For 8 crystals that contain iron, the table gives the density, minimum optical phonon frequency, maximum zone-centre phonon frequency without LO shift and volume per atom obtained from MACE-MPA-0 calculations in MACE 0.3.16.

```
crystal,density (g/cm³),min. optical phonon at Γ (cm⁻¹),"max. phonon at Γ, no LO shift (cm⁻¹)",volume per atom (Å³)
Fe2NiPtB4 (Pm),9.7,92.06,639,8.7
Mn2Fe2N (Cmmm),7.6,17.92,513,10.3
Fe3Co2Ni7 (Amm2),8.6,111.07,259,11.2
GaFe5 (Cmmm),7.9,108.57,280,12.2
Fe3Ni5Pt3Ir (Pmmm),13.3,86.34,246,12.9
BiFeO3 (R3c),7.9,82.23,558,13.1
TiFeSb (half-Heusler),7.2,105.05,167,17.4
FeNi2Te4 (spinel),7.5,70.96,246,21.5
```

The maximum zone-centre phonon frequency without LO shift and the volume per atom tend to move in opposite directions: crystals with a higher maximum zone-centre phonon frequency without LO shift mostly show a smaller volume per atom. The tendency does not hold for BiFeO3 and Fe3Co2Ni7. Of the two, BiFeO3 has the higher maximum zone-centre phonon frequency without LO shift (558 cm⁻¹ against 259 cm⁻¹), while its volume per atom is larger: 13.1 Å³ against 11.2 Å³. The maximum zone-centre phonon frequency without LO shift ranges from 167 cm⁻¹ for TiFeSb to 639 cm⁻¹ for Fe2NiPtB4.